Formation energy, maximum zone-centre phonon frequency without LO shift, effective hole mass and minimum direct gap for crystals of space group Pmn2_1 that contain selenium: calculated values

Listed below are 7 crystals of space group Pmn2_1 that contain selenium with their formation energy, maximum zone-centre phonon frequency without LO shift, effective hole mass and minimum direct gap. All values were calculated with PBEsol in VASP 6.6.1.

```
crystal   formation energy (eV/atom)  max. phonon at Γ, no LO shift (cm⁻¹)  hole mass (mₑ)  minimum direct gap (eV)
Zn2TeSe                      -0.5075                                213.33           0.205                     0.79
Zn2SeS                       -0.7277                                320.13           0.321                     1.52
GaInSe2                      -0.4617                                259.87           0.449                     1.07
CdSe4S                        0.0115                                430.49           0.544                     0.70
LiBiTeSe                     -0.5444                                420.52           0.585                     1.02
Al2SeS                       -0.6980                                467.37           0.800                     1.77
AlGaSe3                      -0.5510                                425.26           0.893                     0.54
```

The maximum zone-centre phonon frequency without LO shift and the effective hole mass broadly rise together: the crystals with a higher maximum zone-centre phonon frequency without LO shift mostly have a larger effective hole mass. This does not hold for Zn2SeS and GaInSe2. The maximum zone-centre phonon frequency without LO shift of Zn2SeS is higher (320.13 cm⁻¹ against 259.87 cm⁻¹), but its effective hole mass is smaller, at 0.321 mₑ against 0.449 mₑ. For CdSe4S and AlGaSe3, the maximum zone-centre phonon frequency without LO shift is nearly the same, 430.49 cm⁻¹ against 425.26 cm⁻¹. Their effective hole masses, however, are clearly different, 0.544 mₑ against 0.893 mₑ.